For 7 zirconium vacancies I calculated the defect formation energy and outward shift of the neighbours with r2SCAN+rVV10, using the unnamed code. The results are in the table below.

\begin{tabular}{lrrrr}
\hline
crystal & crystal structure & defect & defect formation energy (eV) & mean outward shift of neighbours (Å) \\
\hline
ZrSnS4 & P2/m & Zr vacancy, cell of 23 atoms & 7.856 & -0.22 \\
ZrMoTe4 & P2\_1/m & Zr vacancy, cell of 23 atoms & 4.660 & -0.07 \\
Zr4Te3Se3S2 & P3m1 & Zr vacancy (site 1 of 4), cell of 47 atoms & 4.747 & 0.01 \\
ZrPtTeS3 & P3m1 & Zr vacancy, cell of 23 atoms & 8.803 & 0.08 \\
ZrO2 & P4\_2/nmc & Zr vacancy, cell of 23 atoms & 5.738 & 0.09 \\
Ba2ZrTiO6 & Fm-3m & Zr vacancy, cell of 39 atoms & 16.759 & 0.11 \\
ZrHf3O8 & P-42m & Zr vacancy, cell of 47 atoms & 15.085 & 0.24 \\
\hline
\end{tabular}

Where the defect formation energy is higher, the outward shift of the neighbours is usually larger too. The Zr vacancy in ZrSnS4 does not fit the trend. Compared with the Zr vacancy in Zr4Te3Se3S2, its defect formation energy is higher (7.856 eV against 4.747 eV), while its outward shift of the neighbours is smaller (-0.22 Å against 0.01 Å). All defects here are neutral. Their energies refer to exchanging atoms with the pure elements.